Below are the minimum optical phonon frequency and maximum zone-centre phonon frequency without LO shift of 11 crystals of space group R-3m. They were calculated, not measured. The method was PET-OMat-S, and the program was UPET. The column of mean atomic mass was not calculated. It is derived from each formula.

| crystal | min. optical phonon at Γ (cm⁻¹) | mean atomic mass (u) | max. phonon at Γ, no LO shift (cm⁻¹) |
|---|---|---|---|
| LiAlO2 | 227.3 | 16.5 | 698.17 |
| AuBiS2 | 43.2 | 117.5 | 230.05 |
| Ti7CN6 | 101.8 | 30.8 | 666.88 |
| Fe5Ni3Pt2 | -87.5 | 84.5 | 237.36 |
| MnCoNi6 | 85.9 | 58.3 | 255.27 |
| Ni3Pd | 79.5 | 70.6 | 284.44 |
| FeCo2Ni | 82.8 | 58.1 | 274.12 |
| Mn2GaAg4Sn | 43.4 | 91.2 | 164.41 |
| AlCu | 156.3 | 45.3 | 293.73 |
| Si3C2 | -55.0 | 21.7 | 1047.09 |
| Co3Pd | 80.4 | 70.8 | 258.83 |

In most pairs of crystals, the one with the higher mean atomic mass has the lower maximum zone-centre phonon frequency without LO shift. AuBiS2 and Mn2GaAg4Sn go against this tendency. AuBiS2 has the higher mean atomic mass, 117.5 u against 91.2 u. Yet its maximum zone-centre phonon frequency without LO shift is higher, 230.05 cm⁻¹ against 164.41 cm⁻¹. Si3C2 has the highest maximum zone-centre phonon frequency without LO shift of the table, 1047.09 cm⁻¹. Mn2GaAg4Sn has the lowest, 164.41 cm⁻¹. In the table, a minus sign marks a frequency as imaginary. Any imaginary frequency means the structure is not stable as given.